The table below lists the maximum zone-centre phonon frequency without LO shift and mean nearest-neighbour distance of 11 crystals that contain tellurium, calculated with LDA in CP2K 2026.2.

```
crystal	max. phonon at Γ, no LO shift (cm⁻¹)	mean nearest-neighbour distance (Å)
Zn2TeSe (R3m)	223	2.4691
Pb4TeSe2S (Pmmm)	180	2.9696
Hg3PbTe4 (P-43m)	128	2.8505
Cd4HgTe5 (R3m)	167	2.7944
Sn2TeS (P4/mmm)	106	3.0021
CuTe2C2N2 (C2/m)	2148	1.5068
In2Te3 (R-3m)	146	2.9240
ScGeBiTe4 (R3m)	236	2.9111
InTlTe3 (R3m)	126	2.9774
SnPbTe2 (R-3m)	113	3.1389
ScSb3Te2Se4 (R3m)	250	2.8332
```

The mean nearest-neighbour distance ranges from 1.5068 Å for CuTe2C2N2 to 3.1389 Å for SnPbTe2. In general, a higher maximum zone-centre phonon frequency without LO shift goes with a smaller mean nearest-neighbour distance in this table, though not in every case. This does not hold for Pb4TeSe2S and Hg3PbTe4. The maximum zone-centre phonon frequency without LO shift of Pb4TeSe2S is higher (180 cm⁻¹ against 128 cm⁻¹), while its mean nearest-neighbour distance is larger (2.9696 Å against 2.8505 Å).